The table gives density of states near the Fermi level and work function for 17 films with (100) faces, calculated with LDA in VASP 6.6.1. Geometries come from an earlier relaxation with r2SCAN.

```
crystal          crystal structure    film  DOS within 0.2 eV of the Fermi level (states/eV per atom)  work function (eV)
RuO2(100)                   rutile  11.2 Å                                                      0.626                 6.0
GaRu3(100)                  I4/mmm   5.6 Å                                                      1.562                 5.1
KNi2Se2(100)                I4/mmm   5.8 Å                                                      1.198                 4.0
CaN2(100)                   I4/mmm   7.1 Å                                                      0.482                 2.8
Ti2NiIrSi2(100)             Pmn2_1   7.4 Å                                                      0.858                 4.7
LaCo2Ge2(100)               I4/mmm   8.0 Å                                                      0.706                 4.3
Lu2Pd2Pb(100)               P4/mbm  11.5 Å                                                      0.518                 3.6
CeCu2Si2(100)               I4/mmm   8.1 Å                                                      2.728                 4.1
Ti2SiGe(100)                Pmn2_1   5.5 Å                                                      0.603                 4.3
NiCu5(100)                    C2/m   8.2 Å                                                      0.445                 5.2
LaPd2Sb2(100)               P4/nmm   9.3 Å                                                      0.574                 4.4
ZnAl4Ni(100)                  I422  15.1 Å                                                      0.381                 4.5
Ni2Cu5(100)                   C2/m   8.2 Å                                                      0.691                 4.9
NiCu2Ag(100)                 I-4m2   7.4 Å                                                      0.625                 5.0
Cu3Sn(100)                    Pmmn   8.5 Å                                                      0.320                 4.9
ThPt2Si2(100)               P4/nmm   4.3 Å                                                      0.741                 4.5
LaMg2Zn2(100)               I4/mmm   4.3 Å                                                      1.043                 3.6
```

The lowest density of states near the Fermi level is that of Cu3Sn(100), 0.320 states/eV per atom. The highest is that of CeCu2Si2(100), 2.728 states/eV per atom. No clear pattern links the density of states near the Fermi level to the work function among these crystals. GaRu3(100) and NiCu5(100) have nearly the same work function (5.1 eV and 5.2 eV) but clearly different density of states near the Fermi level: 1.562 states/eV per atom against 0.445 states/eV per atom. Mean density of states near the Fermi level: 1.232 states/eV per atom for the 4 crystals that contain silicon, 0.705 states/eV per atom for the rest.